Using LDA in GPAW 26.7.0, we calculated the density of states near the Fermi level, distance to the site's neighbours and change in volume per atom of 13 point defects in crystals that contain aluminium, and the results are collected in the table below.

```
crystal   crystal structure                                              defect  DOS within 0.4 eV of the Fermi level (states/eV per atom)  mean distance to neighbours (Å)  change in volume (%)
Al3B5As8                 Cm                                              20% Si                                                       0.15                            2.312                 5.056
Ti4AlRu5             P4/mmm                                              25% Hf                                                       0.30                            2.860                 3.505
SrAl2           cubic Laves                                              25% Ba                                                       0.51                            3.443                 1.963
LiAl2Pd             Heusler                          Ag-doped, cell of 32 atoms                                                       0.21                            2.642                 1.080
Hf2Al3Au               R-3m                                              25% Zr                                                       0.64                            3.095                 0.491
AlNi              CsCl type                                              25% Ga                                                       0.43                            2.458                 0.393
Al3InC3               P-6m2                          Tl-doped, cell of 28 atoms                                                       0.25                            2.106                 0.297
AlCu                   C2/m                                              20% Ga                                                       0.21                            2.646                 0.199
AlAg                WC type  12.5% Si, −0.8% biaxial strain in the (0001) plane                                                       0.27                            2.812                −0.152
NbAl10Mo                R-3                                              10% Zn                                                       0.40                            2.777                −0.464
Mg5Al3                   C2                                              20% Cd                                                       0.40                            2.995                −1.207
Al6CoNi               P-6m2                                            16.7% Zn                                                       0.21                            2.362                −1.352
ScAl3            Cu3Au type                                              25% Ti                                                       0.32                            2.806                −2.413
```

The distance to the site's neighbours and the density of states near the Fermi level move together for most of these crystals, a larger distance to the site's neighbours generally coming with a higher density of states near the Fermi level. The trend is not without exceptions. The distance to the site's neighbours of AlAg with 12.5% Si is larger than that of AlNi with 25% Ga, 2.812 Å compared with 2.458 Å, but the density of states near the Fermi level of AlAg with 12.5% Si is lower: 0.27 states/eV per atom against 0.43 states/eV per atom. Of all the crystals here, Hf2Al3Au with 25% Zr has the highest density of states near the Fermi level, at 0.64 states/eV per atom, and Al3B5As8 with 20% Si the lowest density of states near the Fermi level, at 0.15 states/eV per atom.